The table below lists maximum atomic spin moment and band gap for 9 crystals that contain iron, calculated with HSE06 in the unnamed plane-wave code. Geometries come from an earlier relaxation with PBE. Mean atomic mass is taken from the formula and is not an output of the calculations. Not every crystal here is known to be makeable, since calculations of this kind do not show that. Some exist only on paper.

| crystal | structure | mean atomic mass (u) | max. spin moment of an atom (μB) | band gap (eV) |
|---|---|---|---|---|
| Fe7NiN2 | P4/mmm | 48 | 3.2 | 0.0 |
| FeN | rock salt | 35 | 3.7 | 0.0 |
| AlFe6BiN2 | Fm-3m | 60 | 2.4 | 0.0 |
| FeBiSO2 | P4mm | 66 | 3.9 | 2.7 |
| FeO | rock salt | 36 | 3.6 | 0.0 |
| V2MnFeO7 | C2 | 30 | 4.1 | 1.0 |
| NaFeO2 | C2/m | 28 | 4.1 | 2.9 |
| KFeTe2 | C2/c | 88 | 3.6 | 1.2 |
| Fe3RuN | C2 | 57 | 3.0 | 0.0 |

Mean maximum atomic spin moment is 3.1 μB for the 4 crystals that contain nitrogen and 3.9 μB for the rest. The table shows a tendency for maximum atomic spin moment to be larger where band gap is larger. The tendency does not hold for FeBiSO2 and V2MnFeO7. With band gap values of 2.7 eV and 1.0 eV, the maximum atomic spin moment of FeBiSO2 is smaller: 3.9 μB against 4.1 μB.